### Exercise: density and mean nearest-neighbour distance for a set of crystals of space group P4/mmm

We calculated the density and mean nearest-neighbour distance for 9 crystals of space group P4/mmm with PBEsol in Quantum ESPRESSO. The results are given in the table. Unlike the other columns, the mean atomic mass was not calculated but taken from the chemical formula.

\begin{tabular}{lrrr}
\hline
crystal & density (g/cm³) & mean atomic mass (u) & mean nearest-neighbour distance (Å) \\
\hline
BaSrW2O6 & 8.95 & 69 & 2.1557 \\
WS2O & 5.32 & 66 & 2.1125 \\
Sr3MgFe2O6 & 5.20 & 41 & 2.1124 \\
TaSF2 & 5.45 & 63 & 2.1009 \\
GaInAg6 & 10.21 & 104 & 2.8369 \\
TlCu4S3 & 6.93 & 69 & 2.4189 \\
Sr2TiSnO6 & 5.77 & 44 & 2.1210 \\
NiAg & 10.26 & 83 & 2.6587 \\
Li2HCl & 1.57 & 13 & 2.3510 \\
\hline
\end{tabular}

In this set, the mean nearest-neighbour distance ranged from 2.1009 Å for TaSF2 to 2.8369 Å for GaInAg6. The table showed a tendency for the mean atomic mass to be higher in crystals whose mean nearest-neighbour distance was larger. Comparing Li2HCl with WS2O gave a counterexample. The mean nearest-neighbour distance of Li2HCl, 2.3510 Å, was larger than that of WS2O, 2.1125 Å, whereas its mean atomic mass, 13 u, was lower than the 66 u found for WS2O.